Computed net spin moment per atom and density of states near the Fermi level for films with (100) faces

We calculated the net spin moment per atom and density of states near the Fermi level of 12 films with (100) faces with LDA, using SIESTA, and collect the results here. All calculations start from structures relaxed with PBEsol.

```
crystal        crystal structure                    film  net moment per atom (μB)  DOS within 0.2 eV of the Fermi level (states/eV per atom)
Mn2Au5(100)                 C2/m                   4.5 Å                       1.3                                                       0.48
NbVO4(100)               P-42_1m                   9.4 Å                       0.3                                                       0.49
Fe3Co(100)                  Pmma                   5.9 Å                       2.4                                                       0.95
VMnO4(100)                  Cmmm                  12.6 Å                       0.5                                                       0.52
AlCo3Ru2(100)                  –  9 Å, Al at the surface                       0.3                                                       1.30
FeCoNi(100)                 I4mm                   6.1 Å                       1.7                                                       1.09
CaMnZn2(100)              P4/nmm                   4.0 Å                       0.8                                                       0.71
NiPd(100)                   C2/m                  12.8 Å                       0.5                                                       1.69
Mn2Sb(100)                P4/nmm                   7.7 Å                       1.9                                                       0.95
MnAlGe(100)               P4/nmm                   3.8 Å                       0.9                                                       0.87
CoRuSiGe(100)               P2_1                   4.6 Å                       0.0                                                       1.09
Co3Pd(100)                  Imm2                   6.4 Å                       1.4                                                       1.39
```

In this table, Fe3Co(100) has the largest net spin moment per atom, at 2.4 μB, and CoRuSiGe(100) the smallest, at 0.0 μB. Sorting the crystals by density of states near the Fermi level does not put them in any recognizable order of net spin moment per atom.